The table lists the volume per atom and isotopically pure lattice thermal conductivity at 300 K of 8 crystals that contain oxygen, calculated with PET-OMAD-S+D3(BJ) in UPET 0.3.1. The mean atomic mass column was determined from the composition alone and did not depend on the calculations.

| crystal | structure | volume per atom (Å³) | mean atomic mass (u) | lattice thermal conductivity at 300 K, single isotopes (W/(m K)) |
|---|---|---|---|---|
| BeO | wurtzite | 6.758 | 13 | 396.8 |
| Al2O3 | R-3c | 8.442 | 20 | 39.1 |
| HfO2 | Pca2_1 | 10.756 | 70 | 11.9 |
| HfO2 | P2_1/c | 11.081 | 70 | 14.2 |
| MgZnO2 | P6_3mc | 11.633 | 30 | 38.8 |
| Ba2ZnWO6 | Fm-3m | 12.983 | 62 | 4.6 |
| Na2HgO2 | I4/mmm | 14.647 | 56 | 7.3 |
| BaO | P6_3/mmc | 23.759 | 77 | 5.9 |

With 23.759 Å³, BaO showed the largest volume per atom of all entries. At the other end, the volume per atom of BeO was 6.758 Å³. The volume per atom tended to be smaller where the isotopically pure lattice thermal conductivity at 300 K was higher, with some exceptions. Compared with HfO2 (Pca2_1), MgZnO2 had a higher isotopically pure lattice thermal conductivity at 300 K (38.8 W/(m K) against 11.9 W/(m K)) but a larger volume per atom (11.633 Å³ against 10.756 Å³), contrary to the trend.